## Crystals of space group P-4m2: calculated density and volume per atom

This memo covers 15 crystals of space group P-4m2. Their density and volume per atom come from PBE calculations run in VASP and are given in the table that follows. The mean atomic mass in the table is not a calculated result. It follows directly from the formula.

```
crystal   density (g/cm³)  mean atomic mass (u)  volume per atom (Å³)
Sc2AlP3              2.65                 34.97                  21.9
Al2BiP               4.64                 73.48                  26.3
Ga3BSb4              5.47                 88.38                  26.8
LaO4                 3.07                 40.58                  21.9
Ta2GeO              10.12                112.63                  18.5
CdSiSb2              5.06                 96.00                  31.5
Hf2WS2              10.20                120.99                  19.7
Ga2PdS3              5.03                 57.01                  18.8
MgSnSb2              4.48                 96.63                  35.8
ScAl2As3             4.74                 53.95                  18.9
Al5InSb6             4.35                 81.69                  31.2
B2BiSb               7.45                 88.09                  19.6
Be3Se4               4.29                 48.99                  19.0
Mg2Ge3N              4.62                 46.75                  16.8
Cd3HgTe4             5.97                131.03                  36.5
```

The table shows a positive tendency between density and mean atomic mass. A higher density mostly comes with a higher mean atomic mass. A counterexample: Ga2PdS3 (density 5.03 g/cm³, mean atomic mass 57.01 u) and MgSnSb2 (density 4.48 g/cm³, mean atomic mass 96.63 u). The density of Ga2PdS3 is higher, yet its mean atomic mass is lower. Although the atoms of MgSnSb2 are heavier than those of Ga2PdS3, MgSnSb2 has the lower density. Its volume per atom is 35.8 Å³, compared with 18.8 Å³ for Ga2PdS3, and since density is mean atomic mass over volume per atom, this difference in volume decides the comparison. Of the crystals listed, Hf2WS2 has the highest density (10.20 g/cm³) and Sc2AlP3 has the lowest density (2.65 g/cm³). CdSiSb2 and Ga2PdS3 have nearly the same density (5.06 g/cm³ and 5.03 g/cm³), but clearly different mean atomic mass: 96.00 u against 57.01 u. Expect PBE volumes to be a little too large and the corresponding densities a little too small.